Calculated substitution energy, change in volume per atom and distance to the site's neighbours for point defects in crystals that contain tantalum

The table lists substitution energy, change in volume per atom and distance to the site's neighbours for 11 point defects in crystals that contain tantalum, calculated with MACE-MPA-0 in MACE 0.3.16.

| crystal | crystal structure | defect | substitution energy (eV) | change in volume (%) | mean distance to neighbours (Å) |
|---|---|---|---|---|---|
| TaCuS2 | P6_3mc | Zr-doped, cell of 32 atoms | -0.9 | 1.14 | 2.563 |
| Ta2Ni3 | P4/nmm | Hf-doped, cell of 40 atoms | -0.4 | 0.55 | 2.662 |
| TaNbP2 | C2 | Mo-doped, cell of 36 atoms | 0.6 | -0.63 | 2.487 |
| TiTaC2 | R-3m | B-doped, cell of 28 atoms | 0.6 | 0.85 | 2.244 |
| TiTa2C3 | P-3m1 | S-doped, cell of 24 atoms | 1.4 | 3.53 | 2.393 |
| Ti7TaSi8 | Pmmm | Mg-doped, cell of 32 atoms | 1.4 | -0.37 | 2.763 |
| Ta2Al5Ag | P4/mmm | Hg-doped, cell of 32 atoms | 1.4 | 1.24 | 2.890 |
| TaNbAl6 | C2/m | Hg-doped, cell of 24 atoms | 1.5 | 1.89 | 2.847 |
| TaSiC2 | R3m | B-doped, cell of 28 atoms | 2.0 | -2.41 | 1.759 |
| Ta3Ru | P4/mmm | Ag-doped, cell of 32 atoms | 2.4 | 0.49 | 2.829 |
| HfTaNb2N4 | P3m1 | S-doped, cell of 32 atoms | 2.8 | 2.70 | 2.374 |

Of all entries, S-doped TiTa2C3 has the largest change in volume per atom and B-doped TaSiC2 the smallest change in volume per atom, at 3.53 % and -2.41 %. Distance to the site's neighbours and change in volume per atom show no clear relation in this table. Defect energies are for neutral defects, with atoms exchanged with the pure elements.